# Volume per atom, density and density of states near the Fermi level of crystals of four elements, calculated

The table gives volume per atom, density and density of states near the Fermi level of 15 crystals of four elements. These are calculated values, obtained with PBEsol in VASP. The mean atomic mass is not a calculated result. It follows from the formula.

```
crystal             volume per atom (Å³)  density (g/cm³)  mean atomic mass (u)  DOS within 0.2 eV of the Fermi level (states/eV per atom)
Na2CoGeO4 (P-3m1)                   12.4             4.04                    30                                                       0.39
BaAlAgH6 (F-43m)                    12.5             4.10                    31                                                       0.06
KNb2AlO6 (I-42m)                    11.6             4.98                    35                                                       0.51
AlSbP2Cl2 (P2/m)                    22.0             3.55                    47                                                       0.24
TiNbAl3Co3 (R-3m)                   13.2             6.28                    50                                                       0.65
Fe2NiPtB4 (Pm)                       8.4            10.10                    51                                                       0.36
Sc2V2NiCu (P4/mmm)                  15.0             5.78                    52                                                       0.92
Al5NiCu2Rh2 (C2/m)                  13.7             6.37                    53                                                       0.31
TiNb2PdSi4 (Pm)                     14.8             6.35                    57                                                       0.43
Al5Cu2IrRu (Pmm2)                   16.1             6.35                    62                                                       0.66
LiLaSnP2 (Pmmm)                     20.4             5.30                    65                                                       0.29
CeDyFe2Si2 (P4mm)                   17.1             7.60                    78                                                       1.76
NiCu2Ag3Sb2 (R3m)                   16.3             9.57                    94                                                       0.24
LaZrCoAu (Amm2)                     20.6             9.81                   122                                                       0.87
GeBi2Te2Se2 (R-3m)                  27.5             7.81                   129                                                       0.41
```

The density of Fe2NiPtB4 is the highest in the set (10.10 g/cm³). The density of AlSbP2Cl2 is the lowest (3.55 g/cm³). Crystals with a higher mean atomic mass mostly have a higher density as well. LiLaSnP2 and Fe2NiPtB4 go against this. LiLaSnP2 has the higher mean atomic mass (65 u against 51 u), yet its density is lower: 5.30 g/cm³ against 10.10 g/cm³. More room per atom explains the result. The volume per atom is 20.4 Å³ for LiLaSnP2 and 8.4 Å³ for Fe2NiPtB4. With density equal to mean atomic mass over volume per atom, LiLaSnP2 ends up less dense than Fe2NiPtB4 despite its heavier atoms. Compare Fe2NiPtB4 and Sc2V2NiCu. Mean atomic mass: 51 u and 52 u, almost equal. Density: 10.10 g/cm³ and 5.78 g/cm³, clearly apart.